The table below lists the maximum zone-centre phonon frequency without LO shift, longitudinal speed of sound and transverse speed of sound of 11 crystals of space group I4mm. All values were calculated with PET-OMat-S in UPET 0.3.1.

| crystal | max. phonon at Γ, no LO shift (cm⁻¹) | longitudinal speed of sound (km/s) | transverse speed of sound (km/s) |
|---|---|---|---|
| BaZn3Ga | 157.98 | 3.368 | 1.761 |
| BaCuSn3 | 161.71 | 3.204 | 1.570 |
| YCdPt | 194.88 | 3.484 | 1.707 |
| CoNiPt | 256.64 | 4.830 | 2.658 |
| CoNiCu | 262.67 | 5.554 | 2.928 |
| HfW2Si3Ge3 | 387.58 | 5.499 | 3.296 |
| Al3NiRu | 418.31 | 6.802 | 3.869 |
| Ni6SiS2 | 441.63 | 5.857 | 3.015 |
| HfTiSnN3 | 482.45 | 5.508 | 3.200 |
| Ti2VCN2 | 644.37 | 9.601 | 5.646 |
| ZrHfCrN3 | 664.78 | 6.671 | 3.764 |

The maximum zone-centre phonon frequency without LO shift ranges from 157.98 cm⁻¹ for BaZn3Ga to 664.78 cm⁻¹ for ZrHfCrN3. Crystals with a higher maximum zone-centre phonon frequency without LO shift tend to have a higher longitudinal speed of sound as well.

HfTiSnN3 and Al3NiRu run against this tendency. HfTiSnN3 has the higher maximum zone-centre phonon frequency without LO shift (482.45 cm⁻¹ against 418.31 cm⁻¹), yet its longitudinal speed of sound is lower (5.508 km/s against 6.802 km/s). The mean maximum zone-centre phonon frequency without LO shift is 597.20 cm⁻¹ for the 3 crystals that contain nitrogen. It is 285.18 cm⁻¹ for all other crystals in the table.